Below are maximum gap near the Fermi level and maximum atomic spin moment of 16 point defects in crystals that contain silicon, calculated with SCAN using VASP. The structures were relaxed with PBEsol beforehand.

| crystal | crystal structure | defect | max. gap near the Fermi level (eV) | max. spin moment of an atom (μB) |
|---|---|---|---|---|
| Y2Si2O7 | C2/m | Y interstitial, cell of 34 atoms | 4.300 | 0.18 |
| Si3GeO8 | C2/m | Si vacancy (site 1 of 2), cell of 35 atoms | 4.189 | 0.42 |
| TiSiO4 | C2 | Ta-doped, cell of 36 atoms | 4.103 | 0.21 |
| SiO2 | C2/c | 8.33% N | 3.682 | 0.59 |
| Si2GeO6 | C2 | Ge vacancy, cell of 35 atoms | 3.036 | 0.77 |
| La2Si3N4O3 | P-42_1m | 8.33% B | 2.755 | 0.16 |
| SiGe3O8 | C2/m | Ge vacancy (site 2 of 2), cell of 35 atoms | 2.512 | 0.57 |
| Mg2SiSnN4 | I-4 | Mg-on-Sn antisite, cell of 32 atoms | 2.338 | 0.26 |
| Si3N4 | P31c | Bi-doped, cell of 28 atoms | 1.994 | 0.19 |
| ScInSi2O7 | C2 | N-doped, cell of 33 atoms | 1.865 | 0.57 |
| Ge2SiN4 | Pm | 12.5% O | 1.740 | 0.34 |
| Hf5SiN8 | F-43m | 20% Al | 1.683 | 0.11 |
| SnSiO4 | I-4 | 12.5% F | 1.390 | 0.46 |
| Si3Ge2SnN8 | Pm | N vacancy (site 1 of 8), cell of 27 atoms | 0.917 | 0.23 |
| Si4SnC5 | P3m1 | C interstitial, cell of 31 atoms | 0.732 | 0.39 |
| TiSi6C7 | R3m | 4.76% B | 0.680 | 0.34 |

The Ge vacancy in Si2GeO6 tops the table in maximum atomic spin moment with 0.77 μB, while Hf5SiN8 with 20% Al sits at the bottom with 0.11 μB. There is no clear relation between the maximum atomic spin moment and the maximum gap near the Fermi level in this table. The maximum atomic spin moment averages 0.21 μB over the 6 crystals that contain nitrogen and 0.45 μB over the rest.